The table lists the density and volume per atom of 17 crystals of two elements, calculated with PBE in the unnamed code. The mean atomic mass column is derived from the formula, not from the calculations.

```
crystal,structure,mean atomic mass (u),density (g/cm³),volume per atom (Å³)
ReBi,CsCl type,197.6,16.8,19.58
Y3W,Cu3Au type,112.6,7.2,25.85
PbO,P-3m1,111.6,10.3,18.00
Cs2Na,cubic Laves,96.3,1.8,86.83
YZr2,cubic Laves,90.5,5.6,26.59
SiGe5,I4/mmm,65.2,4.9,22.06
ZnCu,Cmcm,64.5,8.1,13.23
Ga4P,P-43m,62.0,4.9,20.96
Al4Ru3,I4/mmm,58.7,7.1,13.75
BeAs2,cubic Laves,53.0,4.7,18.88
Ga2B,I4_1/amd,50.1,5.6,14.77
B2Te,P6_422,49.7,6.0,13.75
Si2Ge,CdI2 type,42.9,4.2,17.06
GeO2,rutile,34.9,5.9,9.75
Mg8O7,P1,20.4,3.3,10.42
MgO,P6_3mc,20.2,2.7,12.25
CuH3,Im-3m,16.6,4.6,5.99
```

Of all entries, Cs2Na has the largest volume per atom (86.83 Å³) and CuH3 the smallest volume per atom (5.99 Å³). Most crystals with a larger volume per atom also show a higher mean atomic mass. An exception appears when YZr2 is compared with ReBi. With a volume per atom of 26.59 Å³ against 19.58 Å³, YZr2 has the larger volume per atom, while its mean atomic mass (90.5 u) is lower than that of ReBi (197.6 u). Another exception concerns Si2Ge and ZnCu. The volume per atom of Si2Ge is larger (17.06 Å³ against 13.23 Å³), but its mean atomic mass is lower (42.9 u against 64.5 u for ZnCu).

The volumes given by PBE are usually slightly too large. It follows that the densities are slightly too low.